# A comparison of electron affinity and minimum direct gap across films with (11-20) faces

This table summarises the electron affinity and minimum direct gap of 8 films with (11-20) faces. The values are not measured but were calculated with optB88-vdW in SIESTA 5.4.2. The crystal structures had been relaxed beforehand with PBEsol.

```
crystal	crystal structure	film	electron affinity (eV)	minimum direct gap (eV)
GeTe(11-20)	R3m	12.5 Å	4.03	0.686
SrZrBi2(11-20)	R-3m	4.3 Å	3.26	0.792
TlBiTeSe(11-20)	R3m	4.4 Å	3.61	1.337
SrCa4S5(11-20)	R-3m	6.1 Å	2.41	1.369
GaIn2P3(11-20)	P3m1	8.1 Å	3.95	1.594
GaP(11-20)	wurtzite	11.5 Å	3.97	1.776
AlInO3(11-20)	R3c	7.7 Å	5.01	1.815
MgSe(11-20)	wurtzite	10.5 Å	3.44	3.031
```

Of the crystals listed, MgSe(11-20) has the largest minimum direct gap, at 3.031 eV, and GeTe(11-20) the smallest minimum direct gap, at 0.686 eV. The table offers no clear connection between the electron affinity of a crystal and its minimum direct gap.